Computed minimum direct gaps for crystals that contain scandium

Here we summarize PW91 calculations in VASP 6.6.1 of the minimum direct gaps for 17 crystals that contain scandium. We took the structures as relaxed with PBEsol and did not relax them again. The mean atomic mass is included for reference and follows from the formula, not from any calculation.

```
crystal     structure  mean atomic mass (u)  minimum direct gap (eV)
Sc2GeTe3Se       Imm2                  89.2                    0.247
Sc4GaInN6          Pm                  37.4                    1.084
ScAlO3            R32                  24.0                    4.551
ScInN2           R-3m                  46.9                    2.619
LaScAl2O6      P2_1/c                  33.4                    3.589
ScAl2InO6      P2_1/c                  31.0                    2.671
Sc2AlN3        Cmc2_1                  26.5                    0.778
YSc4InN6           Pm                  39.0                    0.528
ScInN2           P3m1                  46.9                    1.508
Sc4AlInN6          Pm                  33.8                    0.887
ScAlN2            R3m                  25.0                    3.206
ScAgGe2O6         R-3                  39.4                    2.188
ScAlIn4N6        P3m1                  51.3                    0.751
YScAl2O6       P2_1/c                  28.4                    3.375
Sc2O3            C2/m                  27.6                    3.970
ScGeSe2I        I-4m2                  80.5                    0.899
Sc2O3           P-3m1                  27.6                    3.913
```

As a rule, the minimum direct gap is smaller where the mean atomic mass is higher, with some exceptions. One exception is ScInN2 (R-3m), with a mean atomic mass of 46.9 u and a minimum direct gap of 2.619 eV, compared with Sc2AlN3, with a mean atomic mass of 26.5 u and a minimum direct gap of 0.778 eV. Its mean atomic mass is higher, but its minimum direct gap is larger. Crystals that contain oxygen, 7 in this table, average 3.465 eV in minimum direct gap, while the others average 1.251 eV. Of all the crystals listed, ScAlO3 has the largest minimum direct gap (4.551 eV) and Sc2GeTe3Se the smallest (0.247 eV). With almost equal mean atomic mass (33.4 u for LaScAl2O6, 33.8 u for Sc4AlInN6), these two still differ clearly in minimum direct gap: 3.589 eV against 0.887 eV.